Table of elastic constant C12, Poisson's ratio, product of resistivity and mean free path and elastic constant C11, crystals with the fcc structure

This table covers 10 crystals with the fcc structure. The columns give elastic constant C12, Poisson's ratio, product of resistivity and mean free path and elastic constant C11, calculated with PBEsol in VASP.

| crystal | C12 (GPa) | Poisson's ratio | resistivity × mean free path (×10⁻¹⁶ Ω m²) | C11 (GPa) |
|---|---|---|---|---|
| Ir | 262.36 | 0.241 | 3.68 | 649.2 |
| Pt | 255.96 | 0.395 | 3.43 | 356.8 |
| Tc | 253.81 | 0.299 | 3.43 | 474.7 |
| Rh | 208.65 | 0.250 | 3.21 | 474.8 |
| Pd | 185.42 | 0.381 | 4.03 | 246.3 |
| Au | 166.91 | 0.434 | 8.35 | 194.0 |
| Cu | 145.54 | 0.341 | 6.54 | 205.5 |
| Ag | 106.09 | 0.366 | 8.36 | 143.4 |
| In | 44.44 | 0.454 | 6.84 | 43.8 |
| Ca | 15.50 | 0.302 | 11.88 | 22.9 |

Crystals with a higher elastic constant C11 mostly have a smaller product of resistivity and mean free path. Compare Ir and Pt. For Ir, the elastic constant C11 is 649.2 GPa, for Pt it is 356.8 GPa. So the elastic constant C11 of Ir is higher. But the product of resistivity and mean free path of Ir, 3.68 ×10⁻¹⁶ Ω m², is larger than that of Pt, 3.43 ×10⁻¹⁶ Ω m². The product of resistivity and mean free path is largest for Ca (11.88 ×10⁻¹⁶ Ω m²) and smallest for Rh (3.21 ×10⁻¹⁶ Ω m²).